Here we collect calculated minimum direct gap, electron affinity and ionisation energy for 9 films with (010) faces that contain sulfur. The calculations used LDA and were run in CP2K. The crystal structures had been relaxed with PBEsol before these calculations.

| crystal | crystal structure | film | minimum direct gap (eV) | electron affinity (eV) | ionisation energy (eV) |
|---|---|---|---|---|---|
| Pb5Te2Se2S(010) | R3m | 6.6 Å | 0.61 | 4.33 | 4.8 |
| Ge3TeSeS(010) | Cm | 5.9 Å | 0.78 | 4.33 | 4.9 |
| GaCuSeS(010) | Cc | 15.4 Å | 0.82 | 4.43 | 5.3 |
| Ga10Hg5Se6S4(010) | – | 9 Å, S at the surface | 0.83 | 4.35 | 5.2 |
| Ge5Te2Se2S(010) | Cm | 4.0 Å | 1.36 | 3.78 | 5.1 |
| Ga2S3(010) | Cc | 12.8 Å | 1.47 | 4.40 | 5.9 |
| NaBS2(010) | P2_1/c | 8.2 Å | 2.04 | 3.07 | 5.1 |
| CaZrS3(010) | Pnma | 3.7 Å | 2.09 | 4.35 | 6.4 |
| Zn4SeS3(010) | Cm | 7.7 Å | 2.48 | 3.63 | 6.1 |

The minimum direct gap and the ionisation energy tend to go together in this table: a larger minimum direct gap usually comes with a higher ionisation energy. The trend does not hold for NaBS2(010) and GaCuSeS(010). The minimum direct gap is 2.04 eV for NaBS2(010) and 0.82 eV for GaCuSeS(010), while the ionisation energy is 5.1 eV and 5.3 eV respectively, so the ionisation energy of NaBS2(010) is lower.

Zn4SeS3(010) has the largest minimum direct gap in the table (2.48 eV), and Pb5Te2Se2S(010) the smallest (0.61 eV). The mean minimum direct gap is 1.15 eV for the 6 crystals that contain selenium and 1.87 eV for all others.